The following table contains calculated effective electron mass, volume per atom and minimum direct gap for 11 crystals that contain zirconium. The calculations were done with PBEsol in VASP 6.6.1.

```
crystal	structure	electron mass (mₑ)	volume per atom (Å³)	minimum direct gap (eV)
ZrAl2O5	Cmcm	1.494	11.135	4.922
ZrHfGeO6	P3m1	1.034	10.191	2.266
ZrHf2O6	I4/mmm	0.900	10.642	3.613
ZrHfO4	Pmmm	0.754	12.534	3.599
Ba3ZrTi2O9	Pmm2	0.707	13.414	2.494
BaZrGa2O6	P4/mmm	0.606	11.246	2.225
Ba3ZrTi2O9	P-3m1	0.584	13.288	2.253
BaCaZr2O6	Pm	0.570	14.415	3.393
ZrSiGe2O8	P3m1	0.520	22.096	3.226
NaYZr2O6	Pmm2	0.514	14.606	3.478
ZrZnO3	I4/mcm	0.237	12.326	0.612
```

ZrSiGe2O8 has the largest volume per atom in the table, at 22.096 Å³, while the smallest volume per atom, 10.191 Å³, belongs to ZrHfGeO6. Looking at the volumes per atom and effective electron masses together, a larger volume per atom is mostly accompanied by a smaller effective electron mass. The tendency does not hold for Ba3ZrTi2O9 (Pmm2) and ZrZnO3. The volume per atom of Ba3ZrTi2O9 (Pmm2) is larger (13.414 Å³, against 12.326 Å³ for ZrZnO3). Its effective electron mass is larger (0.707 mₑ, against 0.237 mₑ). A similar volume per atom does not imply a similar effective electron mass, as ZrHfO4 and ZrZnO3 show: their volumes per atom are 12.534 Å³ and 12.326 Å³, their effective electron masses 0.754 mₑ and 0.237 mₑ. The mean volume per atom is 11.122 Å³ among the 3 crystals that contain hafnium and 14.066 Å³ among the others.